Calculated maximum atomic spin moment and maximum gap near the Fermi level for point defects in crystals that contain tin

I ran 9 point defects in crystals that contain tin through VASP at the rSCAN level. The table gives their maximum atomic spin moment and maximum gap near the Fermi level. I didn't relax the structures with the method used here. They had been relaxed with PBEsol beforehand.

```
crystal,crystal structure,defect,max. spin moment of an atom (μB),max. gap near the Fermi level (eV)
CdSnO3,C2/m,"Sn vacancy, cell of 29 atoms",0.9,0.60
GeSnO4,Pmn2_1,"Sn vacancy, cell of 23 atoms",0.6,0.88
Ge3SnO8,Immm,"Ge vacancy (site 2 of 2), cell of 35 atoms",0.5,1.63
Si2Ge3SnN8,Pm,"In-doped, cell of 28 atoms",0.3,1.99
SnF2,P4_12_12,"Sb-doped, cell of 24 atoms",0.3,2.15
SnSiO4,Cmmm,"Si vacancy, +0.8% biaxial strain in the (001) plane, cell of 23 atoms",0.5,2.34
Ba2TiSnO6,Amm2,"Ba vacancy, cell of 29 atoms",0.2,2.50
Rb2SnCl6,Fm-3m,"Rb vacancy, cell of 35 atoms",0.0,2.91
Mg2SiSnO6,R3,"Mg-on-Sn antisite, cell of 40 atoms",0.2,4.14
```

Maximum atomic spin moment and maximum gap near the Fermi level tend to go opposite ways. Where the maximum atomic spin moment is larger, the maximum gap near the Fermi level is usually smaller. The Si vacancy in SnSiO4 and In-doped Si2Ge3SnN8 go against this. The Si vacancy in SnSiO4 has the larger maximum atomic spin moment of the two (0.5 μB against 0.3 μB), but its maximum gap near the Fermi level is larger: 2.34 eV against 1.99 eV. The 6 crystals that contain oxygen have a mean maximum atomic spin moment of 0.5 μB. The others average 0.2 μB.